The table below gathers 18 magnesium-doped crystals and gives their distance to the site's neighbours and change in volume per atom, all calculated with MACE-MPA-0+D3(BJ) in MACE.

```
crystal,crystal structure,defect,mean distance to neighbours (Å),change in volume (%)
AlGa2As2P,Pm,"Mg-doped, cell of 24 atoms",2.5225,1.7
LiO,P6_3/mmc,"Mg-doped, cell of 32 atoms",1.9972,1.2
Al2GaInO6,R3,"Mg-doped, cell of 40 atoms",2.0651,1.2
InAlN2,P3m1,"Mg-doped, cell of 36 atoms",2.1271,1.2
AlGa2As3,P3m1,"Mg-doped, cell of 36 atoms",2.5625,1.1
Ga3SbAsP,Imm2,"Mg-doped, cell of 30 atoms",2.6152,0.8
YSc3Al2N6,C2,"Mg-doped, cell of 36 atoms",2.2679,0.7
Al2GaInN4,P3m1,"Mg-doped, cell of 32 atoms",2.0476,0.6
Sc2S3,Fddd,"Mg-doped, cell of 40 atoms",2.5810,0.5
MoSe2,P6_3/mmc,"Mg-doped, cell of 24 atoms",2.5881,0.5
AlBP2,P3m1,"Mg-doped, cell of 36 atoms",2.3753,0.4
ZrO2,P2_1/c,"Mg-doped, cell of 24 atoms",2.2072,0.1
Ga3InSb2As2,P3m1,"Mg-doped, +1.6% biaxial strain in the (0001) plane, cell of 32 atoms",2.6914,0.1
NaLiNb2O6,R3,"Mg-doped, cell of 40 atoms",2.1312,0.1
AlCuO2,R-3m,"Mg-doped, +0.8% biaxial strain in the (0001) plane, cell of 28 atoms",2.0336,-0.2
GaInS2,P-6m2,"Mg-doped, cell of 32 atoms",2.5252,-0.7
KLi2AgF4,I-4,"Mg-doped, cell of 32 atoms",1.9830,-0.8
Sb2S3,C2/m,"Mg-doped, cell of 30 atoms",2.5099,-4.6
```

- Mg-doped KLi2AgF4 has the smallest distance to the site's neighbours in the table (1.9830 Å), and Mg-doped Ga3InSb2As2 the largest (2.6914 Å).
- Knowing the change in volume per atom of a crystal here says little about its distance to the site's neighbours, as the two do not follow each other in any clear way.
- The 4 crystals in the table that contain arsenic have a mean distance to the site's neighbours of 2.5979 Å, compared with 2.2457 Å for the rest.